**Calculated elastic constant C11, electronic permittivity and Debye temperature of crystals that contain carbon**

The table lists the elastic constant C11, electronic permittivity and Debye temperature of 7 crystals that contain carbon, calculated with r2SCAN in the unnamed plane-wave code.

| crystal | structure | C11 (GPa) | electronic relative permittivity | elastic Debye temperature (K) |
|---|---|---|---|---|
| SiSnC2 | P3m1 | 351.7 | 7.76 | 670.5 |
| Si4SnC5 | I-4m2 | 469.1 | 7.05 | 915.1 |
| TiSiC2 | P3m1 | 353.6 | 11.28 | 724.0 |
| Si7GeC8 | P3m1 | 512.1 | 6.73 | 1103.0 |
| Si3SnC4 | P-43m | 349.9 | 7.34 | 864.4 |
| GeC | P3m1 | 429.6 | 7.59 | 753.5 |
| CdCO3 | R-3c | 193.6 | 3.13 | 399.4 |

The highest electronic permittivity in the table belongs to TiSiC2 (11.28), the lowest electronic permittivity to CdCO3 (3.13). The table shows no clear relation between Debye temperature and electronic permittivity.